The shear modulus, Poisson's ratio and longitudinal speed of sound of the 17 crystals that contain vanadium in the following table are calculated values, obtained with GFN1-xTB as implemented in tblite 0.8.0. The mean atomic mass is fixed by the formula of each crystal and is therefore not a calculated quantity.

| crystal | structure | shear modulus (GPa) | Poisson's ratio | mean atomic mass (u) | longitudinal speed of sound (km/s) |
|---|---|---|---|---|---|
| VGa3O7 | R3m | 24.63 | 0.3920 | 33.83 | 5.42 |
| Nb7V | I4/mmm | 41.60 | 0.3473 | 87.66 | 4.64 |
| V5CN4 | I4/m | 78.79 | 0.3079 | 32.27 | 6.66 |
| V4C3 | Cmmm | 82.08 | 0.2952 | 34.26 | 6.94 |
| V4CN3 | Pm-3m | 87.19 | 0.2949 | 32.23 | 6.87 |
| Ti2VCN2 | C2/m | 113.17 | 0.2933 | 31.12 | 8.07 |
| V3CN2 | C2/m | 92.02 | 0.2906 | 32.14 | 7.02 |
| Ti2VC3 | Immm | 128.51 | 0.2875 | 30.45 | 8.86 |
| HfV3C4 | Pm-3m | 113.33 | 0.2871 | 47.42 | 6.80 |
| Ti2VCN2 | C2 | 120.96 | 0.2860 | 31.12 | 8.25 |
| Ti4VC5 | R-3m | 132.23 | 0.2851 | 30.25 | 9.09 |
| HfV3C4 | C2/m | 106.28 | 0.2829 | 47.42 | 6.45 |
| TiVC2 | Imma | 125.36 | 0.2827 | 30.71 | 8.57 |
| HfTiV2C2N2 | P4/mmm | 117.28 | 0.2824 | 47.53 | 6.79 |
| TiVC2 | Fd-3m | 128.12 | 0.2789 | 30.71 | 8.63 |
| TiV2C3 | Immm | 124.13 | 0.2789 | 30.96 | 8.36 |
| VC | rock salt | 115.40 | 0.2720 | 31.48 | 7.86 |

The Poisson's ratio is highest for VGa3O7, at 0.3920, and lowest for VC, at 0.2720. In general, a higher shear modulus goes along with a lower Poisson's ratio in this set.

This is not without exceptions. Ti2VC3, whose shear modulus of 128.51 GPa is higher than that of VC (115.40 GPa), has a Poisson's ratio of 0.2875, which is higher than the 0.2720 of VC. The comparison of Ti4VC5 with TiV2C3 yields an exception too, because the shear modulus of Ti4VC5 is higher (132.23 GPa against 124.13 GPa) and yet its Poisson's ratio is higher, 0.2851 as opposed to 0.2789 for TiV2C3.